**Computed values for point defects in crystals that contain tantalum: maximum shift of a host atom, defect formation energy and density of states near the Fermi level**

Calculated maximum shift of a host atom, defect formation energy and density of states near the Fermi level are given for 14 point defects in crystals that contain tantalum. The calculations were done with PBEsol in GPAW.

| crystal | crystal structure | defect | max. shift of a host atom (Å) | defect formation energy (eV) | DOS within 0.4 eV of the Fermi level (states/eV per atom) |
|---|---|---|---|---|---|
| Ta2W2Si5Ge3 | Pm | Ge-on-Si antisite (site 4 of 5), cell of 24 atoms | 0.03 | 0.5 | 0.3 |
| TaNb2Al9 | Immm | Nb vacancy, cell of 35 atoms | 0.13 | 2.5 | 0.2 |
| TiTa2C3 | Immm | C vacancy (site 2 of 2), cell of 29 atoms | 0.11 | 0.6 | 0.3 |
| ZrTaC2 | Pmm2 | C vacancy (site 3 of 6), cell of 23 atoms | 0.11 | 0.9 | 0.3 |
| TaNbC | P3m1 | Ta vacancy, cell of 26 atoms | 0.08 | 5.3 | 0.5 |
| Ta2Si | I4/mcm | Si vacancy, cell of 23 atoms | 0.07 | 1.8 | 0.7 |
| TaS2 | – | Ta vacancy, sheet, cell of 35 atoms | 0.11 | 6.2 | 0.4 |
| TaNbW5Mo | R3m | W-on-Ta antisite, cell of 32 atoms | 0.02 | 0.2 | 0.4 |
| Ti2TaAl5 | P4/mmm | Ta vacancy, cell of 31 atoms | 0.05 | 1.6 | 0.6 |
| Ta6GeSn | Pm-3 | Ta-on-Sn antisite, cell of 32 atoms | 0.03 | −0.3 | 0.9 |
| Ti2TaNbAl12 | Pmmm | Ta-on-Ti antisite, cell of 32 atoms | 0.02 | 0.3 | 0.3 |
| ZrTa2C3 | P-3m1 | Ta vacancy, cell of 23 atoms | 0.07 | 6.1 | 0.3 |
| Ta2C | CdI2 type | Ta interstitial, cell of 28 atoms | 0.27 | 10.3 | 0.3 |
| TaNbC2 | P-6m2 | Ta vacancy, cell of 35 atoms | 0.20 | 4.6 | 0.6 |

When the crystals are compared, a higher defect formation energy is usually matched by a larger maximum shift of a host atom. The Ta vacancy in ZrTa2C3 is an exception. Its defect formation energy is higher than that of the C vacancy in TiTa2C3 (6.1 eV against 0.6 eV). Yet its maximum shift of a host atom, 0.07 Å, is smaller than that of the C vacancy in TiTa2C3, 0.11 Å.

A further exception is given by the Ta vacancy in TaS2 and the Ta vacancy in TaNbC2. The defect formation energy of the Ta vacancy in TaS2 is higher, 6.2 eV compared with 4.6 eV. Its maximum shift of a host atom, however, is smaller: 0.11 Å for the Ta vacancy in TaS2, 0.20 Å for the Ta vacancy in TaNbC2. A mean maximum shift of a host atom of 0.14 Å is obtained for the 6 crystals that contain carbon. The remaining crystals give 0.06 Å.